The table lists 10 crystals that contain copper. For each crystal it gives the density and mean nearest-neighbour distance. All values were calculated with LDA in SIESTA.

| crystal | density (g/cm³) | mean nearest-neighbour distance (Å) |
|---|---|---|
| Cu2BrCl (P-4m2) | 5.13 | 2.3035 |
| Al2CuSnS5 (P3m1) | 4.15 | 2.4245 |
| Co2CuAg (P-6m2) | 10.09 | 2.4832 |
| CuAu5Sn6 (P-3m1) | 11.49 | 2.7269 |
| TiCu (WC type) | 7.01 | 2.6041 |
| Ti2CoCu (P2_1/m) | 6.97 | 2.4002 |
| CaCuN (P6_3/mmc) | 5.17 | 2.2463 |
| BaCu2O2 (I4_1/amd) | 6.31 | 1.9669 |
| CoCuAu4Sn2 (I4mm) | 14.29 | 2.7029 |
| Cu7Mo6 (R-3m) | 10.27 | 2.4485 |

Crystals with a larger mean nearest-neighbour distance mostly have a higher density as well. This is a tendency, not a strict rule. Al2CuSnS5 and BaCu2O2 go against this tendency. Al2CuSnS5 has the larger mean nearest-neighbour distance, 2.4245 Å against 1.9669 Å. Yet its density is lower, 4.15 g/cm³ against 6.31 g/cm³. Compare also TiCu with Cu7Mo6. The mean nearest-neighbour distance is larger for TiCu, at 2.6041 Å against 2.4485 Å. The density does not follow. For TiCu it is 7.01 g/cm³, and for Cu7Mo6 it is 10.27 g/cm³, so it is lower for TiCu. Of all crystals here, CuAu5Sn6 has the largest mean nearest-neighbour distance. Its value is 2.7269 Å. The smallest mean nearest-neighbour distance is that of BaCu2O2, at 1.9669 Å.